**Calculated band gaps of crystals of space group R3**

This table holds calculated band gaps for 10 crystals of space group R3. The method was r2SCAN+rVV10, run in VASP. All structures had first been relaxed with PBE. Mean atomic mass depends only on the formula. It is not a result of the calculations.

```
crystal	band gap (eV)	mean atomic mass (u)
LuAlGa2S6	1.421	53.4
LaScBi2O6	3.339	69.8
LuAlGa2O6	3.975	43.7
Ba3Mg2HgB3O9F3	3.090	42.6
Co3RuSi3Ge	0.000	54.3
AlGaIn2S6	1.244	51.9
CdCuSn2O6	0.000	50.9
GaFe3O6	1.462	33.3
TaNbAg2O6	2.293	58.6
Mg2GeSnO6	3.613	33.6
```

The table shows no clear relation between the band gap and the mean atomic mass. 7 crystals in the table contain oxygen. Their mean band gap is 2.539 eV. The others average 0.888 eV.